### Density, mean nearest-neighbour distance and formation energy of crystals of two elements

With SevenNet-l3i5 in SevenNet, the density, mean nearest-neighbour distance and formation energy were calculated for 7 crystals of two elements. The results are listed in the table. No calculation gives the mean atomic mass. It is read from the formula.

\begin{tabular}{lrrrrr}
\hline
crystal & structure & density (g/cm³) & mean nearest-neighbour distance (Å) & mean atomic mass (u) & formation energy (eV/atom) \\
\hline
SiO2 & P2\_13 & 2.11 & 1.620 & 20.0 & -2.797 \\
YAs & rock salt & 5.47 & 2.919 & 81.9 & -1.560 \\
Fe2P & P-62m & 7.08 & 2.267 & 47.6 & -0.530 \\
LaIn3 & Cu3Au type & 7.28 & 3.391 & 120.8 & -0.509 \\
VSi2 & P6\_422 & 4.64 & 2.492 & 35.7 & -0.499 \\
RuGe & C2/m & 9.10 & 2.537 & 86.8 & -0.215 \\
Fe3Ge & Cu3Au type & 8.15 & 2.587 & 60.0 & -0.174 \\
\hline
\end{tabular}

In most cases, a higher density goes with a higher formation energy. Exceptions may occur. Fe2P is an exception. Its density is higher than that of VSi2 (7.08 g/cm³ against 4.64 g/cm³). Yet its formation energy, −0.530 eV/atom, is lower than that of VSi2, −0.499 eV/atom.